**Crystals of space group P6_3/mmc that contain oxygen: calculated minimum direct gap, effective hole mass and effective electron mass**

Listed are 6 crystals of space group P6_3/mmc that contain oxygen with their minimum direct gap, effective hole mass and effective electron mass, as calculated by mBJ in VASP. All calculations were performed on structures relaxed with r2SCAN. The mean atomic mass follows directly from the formula of each crystal and is not a calculated result.

```
crystal    mean atomic mass (u)  minimum direct gap (eV)  hole mass (mₑ)  electron mass (mₑ)
YInCd2O5                     57                    2.695            1.89                0.41
ScInO3                       42                    4.247            1.63                0.46
AlInCd2O5                    50                    1.863            2.25                0.31
ScGaO3                       33                    5.241            1.29                0.48
ScAlO3                       24                    5.846            1.28                1.83
LiNbO2                       33                    1.889            0.79                1.87
```

The effective hole mass is largest for AlInCd2O5, with 2.25 mₑ, and smallest for LiNbO2, with 0.79 mₑ. The order of the crystals by effective hole mass is the exact reverse of their order by effective electron mass. The series ScAlO3 1.28 mₑ, ScGaO3 1.29 mₑ, ScInO3 1.63 mₑ, in which one element is exchanged down its group, shows the effective hole mass rising at each step.